Worked example: ionisation energy, minimum direct gap and mean nearest-neighbour distance of films that contain zinc

Let us work through a set of 13 films that contain zinc. Their ionisation energy, minimum direct gap and mean nearest-neighbour distance were calculated with the unnamed plane-wave code at the r2SCAN level and are listed below.

<table>
<tr><th>crystal</th><th>crystal structure</th><th>film</th><th>ionisation energy (eV)</th><th>minimum direct gap (eV)</th><th>mean nearest-neighbour distance (Å)</th></tr>
<tr><td>ZnMoO4(001)</td><td>P2/c</td><td>4.9 Å</td><td>8.14</td><td>3.68</td><td>1.7876</td></tr>
<tr><td>MgZn2N2(10-11)</td><td>P-3m1</td><td>5.1 Å</td><td>3.76</td><td>0.55</td><td>2.0673</td></tr>
<tr><td>ZnS(10-10)</td><td>P6_3mc</td><td>4.4 Å</td><td>5.12</td><td>1.13</td><td>2.1783</td></tr>
<tr><td>ZnBe3Te2S2(11-20)</td><td>R3m</td><td>7.7 Å</td><td>5.74</td><td>2.99</td><td>2.2063</td></tr>
<tr><td>Zn2BeTeSe2(11-20)</td><td>P3m1</td><td>9.9 Å</td><td>5.82</td><td>2.45</td><td>2.3374</td></tr>
<tr><td>Mg2ZnCd2S5(100)</td><td>Imm2</td><td>4.0 Å</td><td>6.35</td><td>3.01</td><td>2.3519</td></tr>
<tr><td>ZnCdSeS(11-20)</td><td>R3m</td><td>4.0 Å</td><td>6.20</td><td>2.66</td><td>2.3774</td></tr>
<tr><td>ZnCd2Hg2S5(010)</td><td>Cm</td><td>6.1 Å</td><td>5.98</td><td>1.76</td><td>2.4125</td></tr>
<tr><td>ZnCdSe2(11-20)</td><td>P3m1</td><td>8.2 Å</td><td>6.10</td><td>2.22</td><td>2.4604</td></tr>
<tr><td>Mg2ZnCdSe4(100)</td><td>I-42m</td><td>14.8 Å</td><td>6.22</td><td>0.90</td><td>2.4605</td></tr>
<tr><td>MgZnCdP2(11-20)</td><td>–</td><td>8 Å, Cd at the surface</td><td>4.47</td><td>0.69</td><td>2.4956</td></tr>
<tr><td>ZnCd2Te3(100)</td><td>Imm2</td><td>8.9 Å</td><td>5.52</td><td>1.97</td><td>2.6762</td></tr>
<tr><td>K4ZnP2(11-20)</td><td>R-3m</td><td>5.6 Å</td><td>1.95</td><td>0.77</td><td>2.7248</td></tr>
</table>

Of all the crystals listed, ZnMoO4(001) has the highest ionisation energy, 8.14 eV, while K4ZnP2(11-20) has the lowest, 1.95 eV. As a rule, minimum direct gap and ionisation energy move together in this table. A larger minimum direct gap tends to come with a higher ionisation energy, though not in every case. Compare ZnBe3Te2S2(11-20) and Mg2ZnCdSe4(100). ZnBe3Te2S2(11-20) has the larger minimum direct gap, 2.99 eV against 0.90 eV. But its ionisation energy, 5.74 eV, is lower than the 6.22 eV of Mg2ZnCdSe4(100).